## Band gaps for a set of crystals that contain magnesium: calculated values

For 9 crystals that contain magnesium, the band gaps were calculated with LDA using FLEUR. The results are collected in the following table. The geometries were taken from an earlier relaxation carried out with PBEsol. The mean atomic mass is obtained from the composition and does not depend on the calculations.

| crystal | structure | mean atomic mass (u) | band gap (eV) |
|---|---|---|---|
| MgHfH3 | Cmcm | 41.16 | 0.00 |
| Mg3Cd | Cu3Au type | 46.33 | 0.00 |
| BaMg2Bi2 | P-3m1 | 120.78 | 0.54 |
| MgZnPI | P3m1 | 61.89 | 0.68 |
| Mg2HfTiO6 | P4/mmm | 37.10 | 0.71 |
| Mg3P2 | P-3m1 | 26.97 | 1.09 |
| MgZn2O3 | I4/mmm | 33.84 | 1.57 |
| MgH2 | Pnma | 8.77 | 1.60 |
| MgF2 | fluorite | 20.77 | 6.09 |

There is a general tendency for the band gap to be smaller in crystals with a higher mean atomic mass. Not every pair follows the trend, however. MgZnPI has a higher mean atomic mass than MgHfH3, with 61.89 u compared with 41.16 u, but its band gap of 0.68 eV is larger than the 0.00 eV of MgHfH3.